This report covers 15 crystals of space group Imm2. Their minimum direct gap and effective hole mass were obtained from PBEsol calculations carried out in VASP and are given in the following table.

```
crystal,minimum direct gap (eV),hole mass (mₑ)
Al2GaIn2Sb5,0.314,0.1
Al2GaIn2As5,0.513,0.1
MgPb2TeSe2,0.804,0.2
Ga3AsP2,1.302,0.2
AlGa2SbP2,0.686,0.2
B3SbP2,0.699,0.3
MgZn3CdSe5,1.159,0.3
Sc2AlGaN4,0.654,0.3
Al2GaIn2P5,1.416,0.4
Cd2PbTe2Se,1.043,0.6
Mg5SeS4,2.812,0.8
Mg2Cd2SiGeO8,1.713,1.0
LuYIn2O6,2.066,1.3
CaTi2PbO6,1.963,1.4
ZrHfTi2O8,2.527,2.2
```

Averaged over the 4 crystals that contain oxygen, the effective hole mass is 1.5 mₑ. For the remaining crystals the mean is 0.3 mₑ. A larger effective hole mass is, for the most part, accompanied by a larger minimum direct gap. One departure from the trend concerns B3SbP2 and Ga3AsP2. With an effective hole mass of 0.3 mₑ, B3SbP2 lies above Ga3AsP2 at 0.2 mₑ, but its minimum direct gap, 0.699 eV, is smaller than that of Ga3AsP2, 1.302 eV.